Calculated elastic constant C13, elastic constant C12 and mean nearest-neighbour distance of crystals that contain cobalt

You'll find 8 crystals that contain cobalt listed below together with their elastic constant C13, elastic constant C12 and mean nearest-neighbour distance, each calculated with PET-OMat-S using UPET.

| crystal | C13 (GPa) | C12 (GPa) | mean nearest-neighbour distance (Å) |
|---|---|---|---|
| Co7Sn4 (P-6m2) | 65.82 | 121.46 | 2.4952 |
| V2CoIrSi8 (R3m) | 88.36 | 122.79 | 2.3904 |
| CoCu5 (R-3m) | 99.48 | 97.86 | 2.3758 |
| CoCu3N (R3m) | 121.51 | 147.55 | 1.7979 |
| InCo6BiN2 (P4/mmm) | 124.48 | 117.58 | 2.1069 |
| Fe2CoPd (R3m) | 129.35 | 132.81 | 2.5169 |
| NbCo6W (P-6m2) | 129.92 | 169.46 | 2.5001 |
| TaNb3Co12 (P4/mmm) | 159.42 | 158.75 | 2.5740 |

TaNb3Co12 has the highest elastic constant C13 in the table, at 159.42 GPa, and Co7Sn4 the lowest, at 65.82 GPa. There is a general tendency for the elastic constant C12 to be higher where the elastic constant C13 is higher. There are exceptions, such as CoCu5 compared with Co7Sn4. The elastic constant C13 is higher for CoCu5, at 99.48 GPa rather than 65.82 GPa, and yet the elastic constant C12 is lower, at 97.86 GPa rather than 121.46 GPa. InCo6BiN2 is another exception: its elastic constant C13 is higher than that of V2CoIrSi8 (124.48 GPa against 88.36 GPa), yet its elastic constant C12 is lower (117.58 GPa against 122.79 GPa). Although Fe2CoPd and NbCo6W share nearly the same elastic constant C13, 129.35 GPa against 129.92 GPa, the elastic constant C12 of Fe2CoPd is 132.81 GPa and that of NbCo6W is 169.46 GPa, a clear difference.